# Computed distance to the site's neighbours and change in volume per atom across point defects in crystals that contain platinum

The table below lists the distance to the site's neighbours and change in volume per atom of 14 point defects in crystals that contain platinum, all calculated with r2SCAN in the unnamed code.

```
crystal      crystal structure                      defect  mean distance to neighbours (Å)  change in volume (%)
PtRh                      R-3m                    6.25% Ni                             2.69                  -0.9
Al2NiPt                 I4/mmm  Au-doped, cell of 32 atoms                             2.81                   0.8
PtTe2                CdI2 type  Ga-doped, cell of 27 atoms                             2.78                   1.0
NaPt3B                  P6/mmm                    16.7% Se                             2.36                   4.8
AlPt                     P2_13                    12.5% Ga                             2.63                   0.3
Pt2SiGe                     Pm                      25% Sb                             2.84                   3.7
Pd2PtIrSi4                  Pm                      25% Cd                             2.77                   3.6
Pt3Te4                    R-3m   S-doped, cell of 28 atoms                             2.50                  -1.2
ThPtSn            half-Heusler  Hf-doped, cell of 24 atoms                             2.75                  -2.3
K2PtCl4                 P4/mmm  Se-doped, cell of 28 atoms                             2.34                   1.5
Pt2Ge                    P-62m                    16.7% Pd                             2.72                  -0.7
PtN2                      Pa-3  In-doped, cell of 48 atoms                             2.19                   1.5
Ba2SrPt3Sb3                R32  Bi-doped, cell of 36 atoms                             2.74                   0.5
AuPt7                    Fm-3m                    14.3% Pd                             2.80                  -0.4
```

If you compare the distance to the site's neighbours with the change in volume per atom, you will not find a consistent pattern in this table.